# Calculated net spin moment per atom and band gap on the k-point mesh for crystals that contain silicon

We consider 13 crystals that contain silicon. Their net spin moment per atom and band gap on the k-point mesh were calculated with VASP 6.6.1 at the PBE+U level and are listed below. Gaps under 0.1 eV are given as zero.

| crystal | structure | net moment per atom (μB) | gap on the k-point mesh (eV) |
|---|---|---|---|
| Eu3Rh2Si2 | Pbcm | 3.0 | 0.00 |
| Eu2Zn5Si3 | P4mm | 1.4 | 0.00 |
| EuYGaSi3 | Pnma | 1.2 | 0.00 |
| GdAu4Si2 | P4_2/mmc | 1.0 | 0.00 |
| GdRe4Si2 | P4_2/mnm | 1.0 | 0.00 |
| EuSiPbO4 | P2_12_12_1 | 1.0 | 1.38 |
| Eu2MnSi2O7 | P-42_1m | 0.8 | 1.63 |
| BaCo2Si2O8 | P1 | 0.6 | 1.47 |
| Gd3Ni6Si4P2 | Immm | 0.5 | 0.00 |
| Ba3V2Si4O14 | C2 | 0.2 | 0.13 |
| Rb2CrSi3O9 | P1 | 0.1 | 1.24 |
| Mg2Fe2SiO7 | P-42_1m | 0.0 | 3.00 |
| TlFeSi3O8 | P-1 | 0.0 | 3.22 |

In general, a larger band gap on the k-point mesh goes together with a smaller net spin moment per atom. EuSiPbO4 and Gd3Ni6Si4P2 form an exception: with band gap on the k-point mesh values of 1.38 eV and 0.00 eV, the net spin moment per atom of EuSiPbO4 (1.0 μB) is larger than that of Gd3Ni6Si4P2 (0.5 μB). For the 7 crystals that contain oxygen, the band gap on the k-point mesh averages 1.72 eV, against 0.00 eV for the other crystals.

Calculations such as these say nothing about whether each crystal can be made, and some of the crystals exist only on paper.